The following table contains the band gap and minimum optical phonon frequency of 10 crystals that contain boron. None of the values are measured. They were obtained from calculations with WC in GPAW 26.7.0.

```
crystal	structure	band gap (eV)	min. optical phonon at Γ (cm⁻¹)
AlGaB2As4	P-42m	0.606	102.53
InB3P4	P-43m	0.000	130.14
AlB2AsP2	I-4m2	0.467	143.29
AlGaB2P4	P-42m	0.581	145.81
GaBP2	P-4m2	0.188	159.20
LaB6	Pm-3m	0.000	187.21
BP	wurtzite	0.867	210.89
GaBN2	R3m	2.655	252.23
TaB2	P6/mmm	0.000	409.18
VB2	P6/mmm	0.000	477.27
```

The band gap does not follow the minimum optical phonon frequency in any evident way here. If the table is divided into the 4 crystals that contain gallium and the others, the mean band gap of the two groups is 1.007 eV and 0.222 eV respectively.

Band gaps from WC tend to be smaller than measured band gaps.